Listed below are 9 crystals that contain germanium with their volume per atom and formation energy, as calculated with PET-OMAD-S in UPET 0.3.1. Unlike the other columns, the mean atomic mass was derived from the formula rather than calculated.

```
crystal     structure  volume per atom (Å³)  mean atomic mass (u)  formation energy (eV/atom)
CdAg2GeSe4      I-42m                25.686                 89.58                      -0.255
Si12Ge3C           Pm                19.017                 35.43                       0.099
Cu2GeS3            Cc                17.903                 49.32                      -0.371
Si12GeC3           Pm                16.045                 27.86                       0.218
RuMoGe2          P2_1                14.564                 85.57                      -0.249
HfSi6Ge3C4        R3m                14.179                 43.78                       0.066
Si4GeC3          Amm2                12.604                 27.63                       0.153
Si3Ge2SnN8         Pm                11.955                 32.88                      -0.566
Si7GeC8          P3m1                10.540                 22.83                      -0.183
```

No crystal in the table exceeded CdAg2GeSe4 in volume per atom, which came to 25.686 Å³, and none fell below Si7GeC8, at 10.540 Å³. The crystals with the larger volume per atom generally also had the higher mean atomic mass. Not every crystal followed this tendency. Si12Ge3C, with a volume per atom of 19.017 Å³, had a larger volume per atom than RuMoGe2 (14.564 Å³), yet its mean atomic mass of 35.43 u was lower than the 85.57 u of RuMoGe2. Averaged over the 6 crystals that contain silicon, the volume per atom was 14.057 Å³, and over the rest 19.384 Å³.